# Elastic constant C13, elastic constant C33 and volume per atom for a set of crystals of space group R-3m

The table below lists the elastic constant C13, elastic constant C33 and volume per atom of 12 crystals of space group R-3m, all calculated with PET-OMat-S in UPET.

```
crystal     C13 (GPa)  C33 (GPa)  volume per atom (Å³)
TiTa2Nb2N5     257.96     350.01                10.693
Nb5C2N3        221.00     401.52                11.236
Zr2Hf2VN5      164.01     391.58                11.356
Ru6GeAs        139.09     355.00                14.325
Sc7GaN8         88.80     407.44                11.314
FeCoSi4         77.46     241.11                12.987
CrFeCu4Ge2      77.33     186.24                13.270
Ag6Au7          76.68     153.16                19.065
Zn6AsP3         48.76     101.26                19.291
Ga2TeN          48.05      41.31                17.757
SnPbSe2         37.75      63.68                28.897
GeC            −21.45     371.65                12.568
```

The volume per atom ranges from 10.693 Å³ for TiTa2Nb2N5 up to 28.897 Å³ for SnPbSe2. As a general trend, a crystal with a higher elastic constant C33 tends to have a smaller volume per atom. One case running against this is Zr2Hf2VN5, whose elastic constant C33 (391.58 GPa) exceeds that of TiTa2Nb2N5 (350.01 GPa) while its volume per atom (11.356 Å³) is larger than that of TiTa2Nb2N5 (10.693 Å³). Averaged over the 5 crystals that contain nitrogen, the volume per atom is 12.471 Å³. For the remaining crystals it is 17.200 Å³.